# Notes on formation energy, volume per atom and density of crystals that contain germanium

For 17 crystals that contain germanium I calculated the formation energy, volume per atom and density with PBE, using the unnamed plane-wave code. The results are in the table. Unlike the other columns, the mean atomic mass follows directly from the formula.

```
crystal       structure  formation energy (eV/atom)  volume per atom (Å³)  density (g/cm³)  mean atomic mass (u)
CoPt5Si5Ge           Pm                      −0.541                 14.46             11.9                   104
Co5Ru3Si2Ge2       Pmm2                      −0.124                 12.32              9.0                    67
FeGe              P2_13                      −0.089                 12.68              8.4                    64
Zn3Ag3Ge2          Pmm2                       0.100                 17.23              8.0                    83
ZrNi6Si3Ge3       P-6m2                      −0.431                 13.10              7.3                    57
Ni4Si3Ge           P2_1                      −0.325                 11.97              6.8                    49
La4InGe4Sn         P4/m                      −0.787                 26.71              6.7                   108
TaSi2Ge2C          P3m1                       0.234                 17.04              6.4                    66
GeSnO3              R32                      −1.138                 12.93              6.1                    48
GeSnTe2              Cm                      −0.180                 30.74              6.0                   112
HfSi3Ge2C2           Pm                       0.006                 15.28              5.9                    54
SiGe2SnO8          P2/m                      −1.767                  9.98              5.8                    35
SiGe2Pb              P1                       0.213                 27.13              5.8                    95
Si3Ge2SnN8           Cm                      −0.250                  9.88              5.5                    33
SnGeSiC             R3m                       0.368                 19.03              5.0                    58
Si3Ge2SnN8           Pm                      −0.388                 12.22              4.5                    33
SiGe               Amm2                       0.023                 21.98              3.8                    50
```

The volume per atom ranges from 9.88 Å³ for Si3Ge2SnN8 (Cm) to 30.74 Å³ for GeSnTe2. As a rule in this table, a larger volume per atom goes together with a higher mean atomic mass. An exception is SiGe: its volume per atom is larger than that of Co5Ru3Si2Ge2 (21.98 Å³ against 12.32 Å³), yet its mean atomic mass is lower (50 u against 67 u). I see the same break in the pattern for SnGeSiC compared with CoPt5Si5Ge. SnGeSiC has a larger volume per atom, 19.03 Å³ to 14.46 Å³, while its mean atomic mass (58 u) is lower than that of CoPt5Si5Ge (104 u). For Co5Ru3Si2Ge2 I get a volume per atom of 12.32 Å³ and for Si3Ge2SnN8 (Pm) one of 12.22 Å³, so nearly the same. Their mean atomic masses, 67 u and 33 u, are clearly apart.